This entry collects the distance to the site's neighbours, density of states near the Fermi level and change in volume per atom of 8 point defects in crystals that contain zirconium. The values are results of r2SCAN calculations performed with the unnamed plane-wave code.

| crystal | crystal structure | defect | mean distance to neighbours (Å) | DOS within 0.4 eV of the Fermi level (states/eV per atom) | change in volume (%) |
|---|---|---|---|---|---|
| Zr2HfTiN4 | P2/m | 12.5% S | 2.47 | 0.322 | 6.84 |
| ZrNi3 | P6_3/mmc | Pt-doped, cell of 24 atoms | 2.67 | 0.342 | 1.78 |
| ZrHfN | Pmn2_1 | Nb-doped, cell of 24 atoms | 2.23 | 0.399 | -1.18 |
| Zr3TiN2 | Amm2 | Ta-doped, cell of 24 atoms | 2.18 | 0.459 | -1.29 |
| ZrAg | P4/nmm | In-doped, cell of 32 atoms | 3.16 | 0.508 | 0.85 |
| ZrTi2Ga4 | I4/mmm | Nb-doped, cell of 28 atoms | 2.75 | 0.584 | -1.09 |
| Zr5Te4 | I4/m | Se-doped, cell of 27 atoms | 2.83 | 0.632 | -1.06 |
| YZrHf2 | Pmm2 | 12.5% W | 3.20 | 0.955 | -2.31 |

As a rule, the density of states near the Fermi level and the distance to the site's neighbours rise together in this table, although individual crystals may depart from this. The tendency does not hold for Ta-doped Zr3TiN2 and Zr2HfTiN4 with 12.5% S. With a density of states near the Fermi level of 0.459 states/eV per atom, Ta-doped Zr3TiN2 lies above Zr2HfTiN4 with 12.5% S at 0.322 states/eV per atom, yet the distance to the site's neighbours of Ta-doped Zr3TiN2 is smaller, with 2.18 Å against 2.47 Å.